This section reports lattice parameter a and density of states near the Fermi level of 6 crystals of space group P-3m1 that contain nitrogen, computed with LDA in Quantum ESPRESSO.

| crystal | a (Å) | DOS within 0.2 eV of the Fermi level (states/eV per atom) |
|---|---|---|
| NbCrMo2N4 | 2.812 | 0.426 |
| NbAlN2 | 2.864 | 0.252 |
| ZrTi2N3 | 3.039 | 0.345 |
| WMo3N4 | 2.816 | 0.429 |
| VCrMo2N4 | 2.776 | 0.494 |
| Sc2VN3 | 3.024 | 0.267 |

The largest lattice parameter a in the table belongs to ZrTi2N3 (3.039 Å), the smallest to VCrMo2N4 (2.776 Å). The density of states near the Fermi level and the lattice parameter a broadly move in opposite directions: a higher density of states near the Fermi level usually comes with a smaller lattice parameter a.

The tendency does not hold for ZrTi2N3 compared with NbAlN2. With a higher density of states near the Fermi level (0.345 states/eV per atom, against 0.252 states/eV per atom for NbAlN2), ZrTi2N3 has a larger lattice parameter a, 3.039 Å against 2.864 Å. For the 3 crystals in the table that contain molybdenum, the lattice parameter a averages 2.801 Å. The remaining crystals average 2.976 Å.